Below are the maximum atomic spin moment, distance to the site's neighbours and gap between filled and empty levels of 13 point defects in crystals that contain iodine. They were calculated, not measured. The method was PBEsol, and the program was VASP 6.6.1.

| crystal | crystal structure | defect | max. spin moment of an atom (μB) | mean distance to neighbours (Å) | gap between filled and empty levels (eV) |
|---|---|---|---|---|---|
| KI | Immm | 6.25% Te, −2.25% biaxial strain in the (110) plane | 0.413 | 3.5102 | 0.174 |
| SrLi4Se2I2 | P4/mmm | Te-doped, cell of 36 atoms | 0.305 | 3.2775 | 0.083 |
| NaI | rock salt | 12.5% Te | 0.391 | 3.1963 | 0.000 |
| RbPb2I5 | I4/mcm | 10% Se | 0.433 | 3.0784 | 0.230 |
| CdI2 | – | 14.3% Al, sheet | 0.212 | 2.9619 | 0.235 |
| BaIF | P4/nmm | S-doped, cell of 24 atoms | 0.309 | 2.9006 | 0.000 |
| Ca3PI3 | I4_132 | Se-doped, cell of 28 atoms | 0.121 | 2.8733 | 0.000 |
| Cs2Mg2I3Br3 | P-6m2 | Cu-doped, cell of 30 atoms | 0.349 | 2.7264 | 0.335 |
| CsI3 | Pnma | S-doped, cell of 32 atoms | 0.205 | 2.6346 | 0.333 |
| FeNiI4 | – | 6.25% Te, sheet | 3.234 | 2.5418 | 0.000 |
| GaCuI4 | I-4 | Ni-doped, cell of 30 atoms | 0.758 | 2.5219 | 0.081 |
| CrH12IN4Cl2 | C2/m | Br-doped, cell of 40 atoms | 2.852 | 2.3656 | 2.139 |
| YIO | – | F-doped, sheet, cell of 24 atoms | 0.076 | 2.3337 | 0.000 |

FeNiI4 with 6.25% Te has the largest maximum atomic spin moment of the table, 3.234 μB. F-doped YIO has the smallest, 0.076 μB. Sorting the crystals by gap between filled and empty levels does not put them in any clear order of maximum atomic spin moment.